In this example we computed the density and formation energy of 13 crystals that contain antimony. Every calculation used PBE+D3 and was run in CP2K.

\begin{tabular}{lrrr}
\hline
crystal & structure & density (g/cm³) & formation energy (eV/atom) \\
\hline
Al4SbAs3 & Amm2 & 3.8 & -0.39 \\
Si3Sb2O9 & P6\_3/m & 4.0 & -2.15 \\
AlGaSbP & R3m & 4.1 & -0.27 \\
Al2Ga3Sb3P2 & R3m & 4.5 & -0.28 \\
Al3Ga3Sb4As2 & Pm & 4.6 & -0.23 \\
Ga6InSb5P2 & R3m & 5.1 & -0.18 \\
Ga5Sb4P & R3m & 5.2 & -0.17 \\
SbSeBr & Pnma & 5.2 & -0.54 \\
CuSbS2 & Amm2 & 5.4 & -0.11 \\
In2SbAs & P3m1 & 5.4 & -0.16 \\
Sb2Se3 & R-3m & 5.8 & -0.26 \\
SiSb2 & Pa-3 & 6.0 & 0.25 \\
Sn2Sb & P2 & 6.9 & 0.07 \\
\hline
\end{tabular}

The density was highest for Sn2Sb at 6.9 g/cm³ and lowest for Al4SbAs3 at 3.8 g/cm³. When we sorted the crystals by density, the formation energy mostly rose along with it: where the density was higher, the formation energy was usually higher too. The trend did not hold for every pair. SbSeBr had the higher density (5.2 g/cm³ against 4.1 g/cm³), yet its formation energy (−0.54 eV/atom) was lower than that of AlGaSbP (−0.27 eV/atom). The mean density was 4.2 g/cm³ for the 4 crystals that contain aluminium and 5.4 g/cm³ for all the others.